Listed below are 8 crystals of three elements together with their band gaps, as calculated with rSCAN using GPAW 26.7.0. The crystal structures used in these calculations had previously been relaxed with PBEsol. The mean atomic mass in the table is not a calculated result but follows directly from the chemical formula.

```
crystal            band gap (eV)  mean atomic mass (u)
SiGeO4 (Cmmm)              3.765                    27
WSiGe (I4mm)               0.000                    95
ScInO3 (R32)               3.500                    42
BaAuSb (P6_3/mmc)          0.000                   152
Ga2SbP (R3m)               0.000                    73
Na4H3Cl (Pm-3m)            3.878                    16
LiSi2N3 (Cmc2_1)           5.766                    18
SrMg2Tl (P4/mmm)           0.000                    85
```

A crystal with a larger band gap usually has a lower mean atomic mass, with some exceptions. The trend does not hold for LiSi2N3 and Na4H3Cl. Although the band gap of LiSi2N3 is larger, at 5.766 eV compared with 3.878 eV, its mean atomic mass is higher: 18 u against 16 u.